## Computed values for crystals that contain tin: volume per atom and density

For 9 crystals that contain tin I ran GFN1-xTB calculations in tblite 0.8.0. The table shows the resulting volume per atom and density. The mean atomic mass isn't a calculated result. It follows directly from the formula.

```
crystal,structure,volume per atom (Å³),density (g/cm³),mean atomic mass (u)
Ge7Sn,R3,22.73,5.728,78
GeSn,Imm2,28.34,5.605,96
Ge2Sn3,R-3m,29.93,5.564,100
SiGe7Sn4,P3m1,26.66,5.248,84
SiSn,P6_3/mmc,27.23,4.476,73
Si5Ge2Sn3,Cm,25.19,4.231,64
Si6SnPb,P-42m,25.19,4.074,62
Si6SnC3,Cm,14.30,3.754,32
Si5Sn,Pm,23.34,3.073,43
```

Ge2Sn3 has the largest volume per atom in the table at 29.93 Å³, and Si6SnC3 has the smallest volume per atom at 14.30 Å³. The mean atomic mass and the volume per atom follow each other fairly well: a higher mean atomic mass mostly means a larger volume per atom, with some exceptions. I'd point to Ge7Sn and Si6SnPb as one exception. The mean atomic mass is 78 u for Ge7Sn and 62 u for Si6SnPb, while the volume per atom is 22.73 Å³ for Ge7Sn and 25.19 Å³ for Si6SnPb, so the volume per atom of Ge7Sn is smaller despite its higher mean atomic mass. Averaged over the 5 crystals that contain germanium, the volume per atom is 26.57 Å³. For the rest it is 22.52 Å³.